Volume per atom, effective electron mass and density of crystals that contain germanium

The table below lists the volume per atom, effective electron mass and density of 6 crystals that contain germanium, calculated with HSE06+D3 in VASP.

| crystal | structure | volume per atom (Å³) | electron mass (mₑ) | density (g/cm³) |
|---|---|---|---|---|
| InGeTe3 | R-3 | 32.1 | 0.114 | 5.90 |
| GeI3 | R-3 | 46.6 | 1.475 | 4.04 |
| GeBr3 | R-3 | 38.7 | 1.287 | 3.35 |
| GeS2 | P2_1/c | 25.6 | 0.800 | 2.96 |
| GeH3F | P2_1/c | 13.7 | 0.588 | 2.30 |
| GeCl3 | R-3 | 33.0 | 1.486 | 2.25 |

In general, the larger the volume per atom, the larger the effective electron mass, although the trend is not strict. An exception: InGeTe3 has a larger volume per atom than GeS2 (32.1 Å³ and 25.6 Å³), but the effective electron mass of InGeTe3, 0.114 mₑ, is smaller than that of GeS2, 0.800 mₑ. The series GeCl3 1.486 mₑ, GeBr3 1.287 mₑ, GeI3 1.475 mₑ varies only one element down a group of the periodic table. The effective electron mass does not move consistently in either direction. Of all entries, GeCl3 has the largest effective electron mass (1.486 mₑ) and InGeTe3 the smallest (0.114 mₑ).